Calculation setup: rigid-ion Morse, code LAMMPS. The table gives mean nearest-neighbour distance and surface energy for 11 films that contain oxygen.

```
crystal        crystal structure    film  mean nearest-neighbour distance (Å)  surface energy (J/m²)
ZrO2(110)               I4_1/amd   4.3 Å                               2.0236                    2.7
MgZnO2(11-20)              P-6m2   5.3 Å                               1.9890                    1.2
TiGeO4(001)               P2_1/c   4.9 Å                               1.8044                    1.8
SnSiO4(010)                 Cmmm  12.7 Å                               1.8220                    1.9
Cu2O(111)                  Pn-3m  12.2 Å                               1.8424                    0.7
ZrTiO4(100)               Pmn2_1   7.8 Å                               1.8517                    0.9
Mg3ZnO4(110)              P4/mmm  10.6 Å                               2.0975                    1.1
SnO2(010)                   Pbca   4.8 Å                               1.9352                    2.2
MgGeO3(001)                 C2/c  10.2 Å                               1.7670                    1.4
GeSnO4(010)               Pmn2_1   9.3 Å                               1.8872                    2.3
Al2O3(100)                  C2/m  22.7 Å                               1.7445                    1.7
```

The surface energy of ZrO2(110) is the highest in the set (2.7 J/m²), and that of Cu2O(111) is the lowest (0.7 J/m²). In this set, surface energy does not follow mean nearest-neighbour distance in any clear way. Mean surface energy: 2.1 J/m² for the 3 crystals that contain tin, 1.4 J/m² for the remaining ones.